### Calculated values of basal-plane lattice thermal conductivity at 300 K, volume per atom and density for crystals that contain barium

This table collects calculated values of basal-plane lattice thermal conductivity at 300 K, volume per atom and density for 6 crystals that contain barium. The calculations used PET-OMAD-S as implemented in UPET. No calculation enters the mean atomic mass. It is derived from the formula of each crystal.

```
crystal	basal-plane lattice thermal conductivity at 300 K (W/(m K))	volume per atom (Å³)	mean atomic mass (u)	density (g/cm³)
BaBe2N2 (I4/mcm)	12.08	13.24	37	4.601
BaMg2As2 (P-3m1)	4.89	26.50	67	4.208
BaTiO3 (R3m)	7.02	12.78	47	6.060
BaLiAs (P-6m2)	2.43	26.31	73	4.612
BaWO4 (I4_1/a)	2.17	16.54	64	6.446
Ba2PCl (R-3m)	1.97	34.19	85	4.141
```

- The basal-plane lattice thermal conductivity at 300 K ranges from 1.97 W/(m K) for Ba2PCl to 12.08 W/(m K) for BaBe2N2.
- Where the basal-plane lattice thermal conductivity at 300 K is higher, the mean atomic mass is usually lower.
- One exception is BaMg2As2. Its basal-plane lattice thermal conductivity at 300 K of 4.89 W/(m K) exceeds the 2.17 W/(m K) of BaWO4, but its mean atomic mass (67 u) is higher than that of BaWO4 (64 u).